Below are calculated values of lattice parameter c and formation energy for 9 crystals of space group Pmc2_1 that contain platinum. The calculations used PET-OMat-S in UPET 0.3.1.

\begin{tabular}{lrr}
\hline
crystal & c (Å) & formation energy (eV/atom) \\
\hline
NbAl3Pt2 & 5.365 & -0.6620 \\
NbPt2Si3 & 5.588 & -0.6308 \\
Al2CoPt & 5.259 & -0.6141 \\
TiAl2Pt & 4.947 & -0.6139 \\
Pt2MoSi3 & 5.579 & -0.5964 \\
VPt2Si3 & 5.461 & -0.5864 \\
TaPt2Si3 & 5.577 & -0.5858 \\
TaAl2Pt & 4.928 & -0.4565 \\
Ta3NbPt2 & 5.523 & -0.3349 \\
\hline
\end{tabular}

In this set, the formation energy does not follow the lattice parameter c in any clear way. TiAl2Pt and TaAl2Pt have nearly the same lattice parameter c, at 4.947 Å and 4.928 Å. Their formation energy differs clearly, at -0.6139 eV/atom and -0.4565 eV/atom.